Summary of effective hole mass and band gap across crystals that contain oxygen

The table below gives the effective hole mass and band gap of 6 crystals that contain oxygen, all calculated with HSE06+D3(BJ) in the unnamed code. The crystal structures themselves come from an earlier relaxation with r2SCAN+D3(BJ).

\begin{tabular}{lrrr}
\hline
crystal & structure & hole mass (mₑ) & band gap (eV) \\
\hline
H3Se2C4NO & P-1 & 0.5 & 1.320 \\
H3C4S2NO & P-1 & 0.8 & 1.841 \\
Sn2O3 & C2/m & 1.0 & 2.040 \\
H2C7O6 & P-1 & 1.7 & 3.136 \\
Bi2SeO5 & Aem2 & 1.8 & 4.089 \\
CO2 & Pnma & 3.5 & 8.454 \\
\hline
\end{tabular}

Without a single exception, the ranking by effective hole mass matches the ranking by band gap. If you take the 3 crystals that contain hydrogen, their mean effective hole mass comes to 1.0 mₑ, against 2.1 mₑ for the remainder. The effective hole mass is largest for CO2, at 3.5 mₑ, and smallest for H3Se2C4NO, at 0.5 mₑ.